**Antimony-doped crystals: substitution energy and change in volume per atom**

The following table gives substitution energy and change in volume per atom for 11 antimony-doped crystals. These are calculated values, obtained with SevenNet 0.13.0 at the SevenNet-0 level.

| crystal | crystal structure | defect | substitution energy (eV) | change in volume (%) |
|---|---|---|---|---|
| KLaRu2O6 | Amm2 | Sb-doped, cell of 30 atoms | -1.38 | 1.612 |
| CaCu2O3 | Pmmn | Sb-doped, cell of 48 atoms | -0.89 | 2.380 |
| Si7Ge | P-43m | Sb-doped, cell of 32 atoms | 0.37 | 1.071 |
| HgZnTe2 | P3m1 | Sb-doped, cell of 36 atoms | 0.65 | -0.207 |
| Al4GaInAs6 | C222 | Sb-doped, cell of 24 atoms | 0.67 | 1.974 |
| CdTe | Imm2 | Sb-doped, +1% biaxial strain in the (110) plane, cell of 32 atoms | 0.78 | 0.029 |
| Cd3TeSeS | P3m1 | Sb-doped, cell of 24 atoms | 0.90 | 0.237 |
| CdS | NiAs type | Sb-doped, cell of 36 atoms | 0.92 | 1.111 |
| BeCdTeSe | P3m1 | Sb-doped, cell of 36 atoms | 1.02 | -0.040 |
| GeO2 | P4_2/mnm | Sb-doped, cell of 24 atoms | 1.56 | 4.403 |
| Re3MoTe4S4 | R3m | Sb-doped, cell of 48 atoms | 2.50 | 2.268 |

The largest change in volume per atom belongs to Sb-doped GeO2 (4.403 %) and the smallest to Sb-doped HgZnTe2 (-0.207 %). The substitution energy shows no clear dependence on the change in volume per atom in these results. Averaged over the 3 crystals that contain oxygen, the change in volume per atom is 2.798 %. For the others the mean is 0.805 %.

The defects are neutral, and their energies are for atoms exchanged with the pure elements.